**Calculated maximum atomic spin moment and gap between filled and empty levels for point defects in crystals that contain calcium**

For 9 point defects in crystals that contain calcium, the maximum atomic spin moment and gap between filled and empty levels were calculated with PBE using GPAW, and the results are collected in the table.

| crystal | crystal structure | defect | max. spin moment of an atom (μB) | gap between filled and empty levels (eV) |
|---|---|---|---|---|
| BaCaF4 | R-3m | Lu-doped, cell of 24 atoms | 0.032 | 0.126 |
| CaCeZr2O7 | Imma | Sb-doped, cell of 44 atoms | 0.258 | 0.000 |
| Ca4Al6SO12 | I-43m | Al vacancy, cell of 45 atoms | 0.331 | 0.064 |
| CaClF | Pmmn | 12.5% Se, +1.2% biaxial strain in the (100) plane | 0.346 | 0.502 |
| Na3CaYSe4 | P-43m | Ti-doped, cell of 36 atoms | 0.780 | 0.000 |
| CaMn2O4 | Fddd | Ge-doped, cell of 28 atoms | 4.249 | 0.510 |
| CaMgAsBr | Pmm2 | Mg vacancy, cell of 31 atoms | 0.269 | 0.234 |
| SrCaF4 | P4/mmm | Bi-doped, cell of 24 atoms | 0.326 | 0.803 |
| K2CaC2O6 | R-3m | C vacancy, cell of 32 atoms | 0.516 | 0.045 |

The values did not reveal any clear link between the gap between filled and empty levels and the maximum atomic spin moment.